Calculations with PBEsol in GPAW provided the distance to the site's neighbours and change in volume per atom for the 18 point defects in crystals that contain germanium in the following table.

```json
[
  {"crystal": "SiGe3O8", "crystal structure": "C2", "defect": "12.5% Cl", "mean distance to neighbours (Å)": 2.527, "change in volume (%)": 20.884},
  {"crystal": "GeSe2", "crystal structure": "Fdd2", "defect": "Ga-doped, cell of 36 atoms", "mean distance to neighbours (Å)": 2.429, "change in volume (%)": 6.434},
  {"crystal": "HfGe2", "crystal structure": "Cmcm", "defect": "5% Bi", "mean distance to neighbours (Å)": 2.872, "change in volume (%)": 2.531},
  {"crystal": "Si2GeN4", "crystal structure": "Pm", "defect": "S-doped, cell of 28 atoms", "mean distance to neighbours (Å)": 2.274, "change in volume (%)": 2.384},
  {"crystal": "Si3Ge13", "crystal structure": "P3m1", "defect": "7.69% As", "mean distance to neighbours (Å)": 2.450, "change in volume (%)": 0.835},
  {"crystal": "Si3Ge3SnC", "crystal structure": "Pm", "defect": "16.7% As", "mean distance to neighbours (Å)": 2.504, "change in volume (%)": 0.324},
  {"crystal": "Ge", "crystal structure": "P6_3/mmc", "defect": "6.25% Al, +2.4% biaxial strain in the (0001) plane", "mean distance to neighbours (Å)": 2.488, "change in volume (%)": 0.312},
  {"crystal": "Si5Ge", "crystal structure": "Cm", "defect": "As-doped, cell of 36 atoms", "mean distance to neighbours (Å)": 2.442, "change in volume (%)": 0.291},
  {"crystal": "GeSnO4", "crystal structure": "Cmmm", "defect": "Al-doped, cell of 24 atoms", "mean distance to neighbours (Å)": 1.938, "change in volume (%)": 0.069},
  {"crystal": "Ru4Si3Ge", "crystal structure": "R3", "defect": "Al-doped, cell of 32 atoms", "mean distance to neighbours (Å)": 2.715, "change in volume (%)": -0.244},
  {"crystal": "Ge2TeSe", "crystal structure": "R3m", "defect": "Bi-doped, cell of 32 atoms", "mean distance to neighbours (Å)": 2.919, "change in volume (%)": -0.553},
  {"crystal": "Si3Ge", "crystal structure": "P-6m2", "defect": "16.7% P", "mean distance to neighbours (Å)": 2.356, "change in volume (%)": -0.656},
  {"crystal": "Ti5Ge3", "crystal structure": "P6_3/mcm", "defect": "5% V", "mean distance to neighbours (Å)": 2.596, "change in volume (%)": -0.736},
  {"crystal": "GeSn3Te4", "crystal structure": "Cm", "defect": "6.25% As, +1.2% biaxial strain in the (10-10) plane", "mean distance to neighbours (Å)": 2.947, "change in volume (%)": -1.020},
  {"crystal": "Si2GeC", "crystal structure": "P3m1", "defect": "25% P", "mean distance to neighbours (Å)": 2.258, "change in volume (%)": -1.595},
  {"crystal": "Ge2TeS", "crystal structure": "Pm", "defect": "25% P", "mean distance to neighbours (Å)": 2.467, "change in volume (%)": -2.004},
  {"crystal": "SiGe5", "crystal structure": "P3m1", "defect": "B-doped, cell of 36 atoms", "mean distance to neighbours (Å)": 2.139, "change in volume (%)": -2.493},
  {"crystal": "Si13Ge", "crystal structure": "Cm", "defect": "B-doped, cell of 28 atoms", "mean distance to neighbours (Å)": 2.060, "change in volume (%)": -3.323}
]
```

At 2.947 Å, the distance to the site's neighbours of GeSn3Te4 with 6.25% As is the largest in the table, while Al-doped GeSnO4 has the smallest, 1.938 Å. Sorting the entries by change in volume per atom gives no recognizable pattern in the distance to the site's neighbours.